# Computed data for crystals that contain iodine: density of states near the Fermi level and net spin moment per atom

Listed below are the density of states near the Fermi level and net spin moment per atom of 9 crystals that contain iodine. All values were calculated with r2SCAN+rVV10 in VASP 6.6.1. Before the calculations, each structure was relaxed with rev-vdW-DF2.

| crystal | structure | DOS within 0.2 eV of the Fermi level (states/eV per atom) | net moment per atom (μB) |
|---|---|---|---|
| Cr2SeI2O | Pmm2 | 0.299 | 1.005 |
| Fe2AsI | R3m | 0.423 | 1.372 |
| Cr2AsIBr2 | Pmm2 | 0.266 | 1.000 |
| CrCuIN | R3m | 0.457 | 0.806 |
| CrPI | P-6m2 | 0.606 | 1.000 |
| FeI2 | CdI2 type | 0.888 | 1.333 |
| FeCuI4 | Cm | 0.703 | 0.812 |
| Cr2TeI2O | Pmm2 | 0.477 | 1.026 |
| MoPI | P-6m2 | 0.538 | 0.393 |

In this set, the density of states near the Fermi level does not follow the net spin moment per atom in any clear way. FeI2 has the highest density of states near the Fermi level in the table (0.888 states/eV per atom), and Cr2AsIBr2 has the lowest density of states near the Fermi level (0.266 states/eV per atom).

Calculations of this kind do not establish that each of these crystals can be prepared, and some are purely hypothetical.